Crystals with the half-Heusler structure that contain bismuth, calculated lattice parameter a and density

The table lists the lattice parameter a and density of 13 crystals with the half-Heusler structure that contain bismuth, calculated with PET-OMat-S in UPET.

| crystal | a (Å) | density (g/cm³) |
|---|---|---|
| HfCoBi | 6.20 | 12.46 |
| ScNiBi | 6.25 | 8.51 |
| MgNiBi | 6.26 | 7.91 |
| LiCuBi | 6.36 | 7.22 |
| LuNiBi | 6.40 | 11.22 |
| MgCuBi | 6.43 | 7.42 |
| YNiBi | 6.49 | 8.67 |
| CaCuBi | 6.70 | 6.89 |
| HoPtBi | 6.72 | 12.44 |
| YPdBi | 6.73 | 8.79 |
| LaNiBi | 6.73 | 8.84 |
| YPtBi | 6.75 | 10.66 |
| CePtBi | 6.86 | 11.17 |

The values show no systematic dependence of the lattice parameter a on the density. Along YNiBi 6.49 Å, YPdBi 6.73 Å, YPtBi 6.75 Å, one element descends its group, and each step raises the lattice parameter a.